The table below lists the Young's modulus, maximum zone-centre phonon frequency without LO shift, Poisson's ratio and longitudinal speed of sound of 10 crystals that contain gallium, all calculated with PBE in the unnamed code.

| crystal | structure | Young's modulus (GPa) | max. phonon at Γ, no LO shift (cm⁻¹) | Poisson's ratio | longitudinal speed of sound (km/s) |
|---|---|---|---|---|---|
| AlGa6N7 | C2/m | 358.4 | 615 | 0.223 | 7.801 |
| GaN | P6_3/mmc | 201.9 | 640 | 0.255 | 6.414 |
| AlGaPN | Pmm2 | 163.9 | 549 | 0.258 | 7.259 |
| Ga3BiAs2 | I-4m2 | 70.6 | 229 | 0.262 | 3.842 |
| GaIn2Sb3 | Imm2 | 55.0 | 193 | 0.265 | 3.556 |
| GaIn2P3 | Cm | 89.9 | 340 | 0.265 | 5.006 |
| GaAlSb2 | C2/m | 71.7 | 247 | 0.266 | 3.877 |
| GaIn4P5 | I-4m2 | 86.0 | 332 | 0.269 | 4.888 |
| Ga2MoO6 | P4_2/mnm | 230.7 | 794 | 0.294 | 7.315 |
| GaCuO2 | P6_3/mmc | 155.9 | 717 | 0.326 | 6.150 |

There is a general tendency for the Young's modulus to be higher in crystals whose longitudinal speed of sound is higher. Exceptions exist. For AlGaPN, the longitudinal speed of sound is 7.259 km/s and the Young's modulus 163.9 GPa, for GaN they are 6.414 km/s and 201.9 GPa, so the longitudinal speed of sound of AlGaPN is higher while its Young's modulus is lower. Of all entries, AlGa6N7 has the highest longitudinal speed of sound at 7.801 km/s, and GaIn2Sb3 has the lowest longitudinal speed of sound at 3.556 km/s.